# Values of volume per atom, effective hole mass and effective electron mass in crystals that contain bismuth

Here we report calculated volume per atom, effective hole mass and effective electron mass for 8 crystals that contain bismuth. All values come from PBE calculations run in CP2K 2026.2.

```
crystal,structure,volume per atom (Å³),hole mass (mₑ),electron mass (mₑ)
CrAgMoBiO8,I-4,13.7,6.39,1.630
YScAlBiO6,R3,12.8,3.00,1.360
GaBiO3,I4/mcm,12.2,1.54,0.241
Bi6Sb2AsPCl2O8,P1,19.7,0.94,0.303
La2FeBiO6,R-3,15.1,0.91,0.872
ScBi3Se2O4,Amm2,18.6,0.67,0.509
YBiTeO2,I4mm,20.2,0.37,0.183
Al5BiSb4,R3m,30.9,0.13,0.053
```

The volume per atom and the effective hole mass largely run against each other here: a larger volume per atom usually comes with a smaller effective hole mass. One exception is given by CrAgMoBiO8 and GaBiO3: the volume per atom is larger for CrAgMoBiO8 (13.7 Å³) than for GaBiO3 (12.2 Å³), while the effective hole mass is larger for CrAgMoBiO8 (6.39 mₑ) than for GaBiO3 (1.54 mₑ). The volume per atom ranges from 12.2 Å³ for GaBiO3 to 30.9 Å³ for Al5BiSb4.

Calculations of this kind do not tell us whether all of these crystals can be made, and some of them exist only on paper.